Below are 13 crystals of space group Fm-3m that contain bromine. For each, the band gap, maximum zone-centre phonon frequency without LO shift and lattice parameter a were calculated. The calculations used PBE in VASP. These calculations do not tell whether each crystal can be made. Some of them are only hypothetical.

| crystal | band gap (eV) | max. phonon at Γ, no LO shift (cm⁻¹) | a (Å) |
|---|---|---|---|
| Cs2SnBr6 | 1.46 | 195.70 | 11.2504 |
| Cs2PtBr6 | 1.42 | 218.09 | 11.0541 |
| Rb2PtBr6 | 1.26 | 221.67 | 10.7506 |
| Cs2InCuBr6 | 0.00 | 144.48 | 10.9423 |
| Rb2InAuBr6 | 0.00 | 150.10 | 11.1015 |
| Cs2CuAsBr6 | 0.23 | 151.37 | 10.8247 |
| Cs2InAgBr6 | 0.21 | 156.49 | 11.2119 |
| K2CuBiBr6 | 0.62 | 169.70 | 11.0473 |
| Cs2LiInBr6 | 1.57 | 181.94 | 11.0927 |
| Cs2InAuBr6 | 0.00 | 140.51 | 11.1776 |
| K2InAuBr6 | 0.00 | 155.64 | 11.0543 |
| Rb2SnBr6 | 1.31 | 198.46 | 10.9992 |
| Ag2SeBr6 | 0.94 | 218.15 | 10.2185 |

Of the crystals listed, 3 contain gold. Their band gap averages 0.00 eV, against 0.90 eV for the others. The band gap tends to follow the maximum zone-centre phonon frequency without LO shift. It is mostly larger where the maximum zone-centre phonon frequency without LO shift is higher. Check Rb2PtBr6 and Cs2LiInBr6 for yourself. Rb2PtBr6 has the higher maximum zone-centre phonon frequency without LO shift (221.67 cm⁻¹, against 181.94 cm⁻¹ for Cs2LiInBr6), yet its band gap (1.26 eV) is smaller than that of Cs2LiInBr6 (1.57 eV). Another counterexample is Ag2SeBr6 compared with Cs2SnBr6. Ag2SeBr6 has the higher maximum zone-centre phonon frequency without LO shift (218.15 cm⁻¹ vs. 195.70 cm⁻¹). Its band gap is smaller (0.94 eV vs. 1.46 eV).